# Density of states near the Fermi level and distance to the site's neighbours computed for sulfur-doped crystals

We used VASP with PBEsol to calculate the density of states near the Fermi level and distance to the site's neighbours of 12 sulfur-doped crystals, and the table summarizes what came out.

| crystal | crystal structure | defect | DOS within 0.4 eV of the Fermi level (states/eV per atom) | mean distance to neighbours (Å) |
|---|---|---|---|---|
| Hf3CN2 | P2/m | S-doped, cell of 24 atoms | 0.269 | 2.4424 |
| ZrTaCN | P4/mmm | S-doped, cell of 32 atoms | 0.324 | 2.4390 |
| In2PN | R3m | S-doped, cell of 28 atoms | 0.094 | 2.6568 |
| ScN | rock salt | S-doped, cell of 32 atoms | 0.072 | 2.4019 |
| TlMo6Se8 | R-3 | S-doped, cell of 30 atoms | 0.530 | 2.3737 |
| CaZn2Sb2 | P-3m1 | S-doped, cell of 30 atoms | 0.176 | 2.5986 |
| Rh3Pb2Se2 | R-3m | S-doped, cell of 28 atoms | 0.483 | 2.2834 |
| Si8GeC3 | P3m1 | S-doped, cell of 36 atoms | 0.197 | 2.4619 |
| AgAsPI | Pmm2 | S-doped, cell of 32 atoms | 0.310 | 1.9833 |
| TaNb5C6 | R32 | S-doped, cell of 24 atoms | 0.465 | 2.3290 |
| ZrHf3C2N2 | I4/mmm | S-doped, cell of 32 atoms | 0.224 | 2.4511 |
| Ta2W3CN4 | P-6m2 | S-doped, cell of 40 atoms | 0.371 | 2.3192 |

There is a general tendency for the distance to the site's neighbours to be smaller where the density of states near the Fermi level is higher. S-doped TlMo6Se8 and S-doped AgAsPI run against this tendency. Although the density of states near the Fermi level of S-doped TlMo6Se8 is higher, 0.530 states/eV per atom as against 0.310 states/eV per atom, its distance to the site's neighbours (2.3737 Å) is larger than that of S-doped AgAsPI (1.9833 Å). The largest distance to the site's neighbours in the table belongs to S-doped In2PN, at 2.6568 Å, while S-doped AgAsPI has the smallest, at 1.9833 Å.